# Crystals of space group P6_3/mmc: volume per atom and density

This table gives calculated values of volume per atom and density for 7 crystals of space group P6_3/mmc. The calculations were done with PBE in VASP. The mean atomic mass is included for comparison. It follows from the formula rather than from the calculations.

```
crystal  volume per atom (Å³)  density (g/cm³)  mean atomic mass (u)
YN                       17.2              5.0                    51
Ce                       27.0              8.6                   140
La3N                     34.6              5.2                   108
Al4Ir                    26.7              3.7                    60
Y                        32.8              4.5                    89
HfO3                      9.2             10.2                    57
SiGe2                    18.0              5.3                    58
```

The volume per atom ranges from 9.2 Å³ for HfO3 up to 34.6 Å³ for La3N. There is a tendency here: the higher the mean atomic mass, the larger the volume per atom. It does not hold for every pair. Compare Ce with La3N. Although Ce has the higher mean atomic mass of the two (140 u and 108 u), its volume per atom of 27.0 Å³ is smaller than the 34.6 Å³ of La3N.